The surface energy and work function below were calculated for 16 films that contain sodium with PBEsol, using Quantum ESPRESSO.

| crystal | crystal structure | film | surface energy (J/m²) | work function (eV) |
|---|---|---|---|---|
| NaYBi(100) | I4/mmm | 9.6 Å | 0.646 | 3.33 |
| NaLiO4(110) | P2/m | 5.1 Å | 0.227 | 4.79 |
| NaCoO2(11-20) | R-3m | 8.7 Å | 1.740 | 3.32 |
| Na2LiSbO4(11-20) | P-6m2 | 9.0 Å | 0.376 | 4.59 |
| NaPd3(100) | I4/mmm | 7.9 Å | 1.027 | 4.07 |
| NaLiTi2O4(010) | C2/m | 5.8 Å | 1.455 | 2.49 |
| NaTl(001) | Fd-3m | 7.5 Å | 0.430 | 3.08 |
| Na6BiSb(11-20) | P-6m2 | 8.0 Å | 0.408 | 3.55 |
| NaLiAsPN4(100) | I-4 | 7.4 Å | 1.939 | 5.87 |
| Na2CdFeAs2(001) | P-4m2 | 21.6 Å | 0.227 | 2.33 |
| Na2LiTe3(100) | Cmcm | 7.0 Å | 0.307 | 3.51 |
| NaCrSe2(11-20) | R-3m | 7.4 Å | 0.730 | 4.10 |
| NaMoO2(11-20) | R-3m | 8.5 Å | 1.247 | 2.43 |
| NaInPtPb(110) | F-43m | 7.3 Å | 0.337 | 3.16 |
| Na3Bi(10-10) | P6_3/mmc | 14.0 Å | 0.629 | 3.16 |
| NaZnSb(100) | P4/nmm | 6.6 Å | 0.451 | 3.53 |

There is no clear link between surface energy and work function here. The work function averages 4.25 eV among the 5 crystals that contain lithium and 3.28 eV among the rest.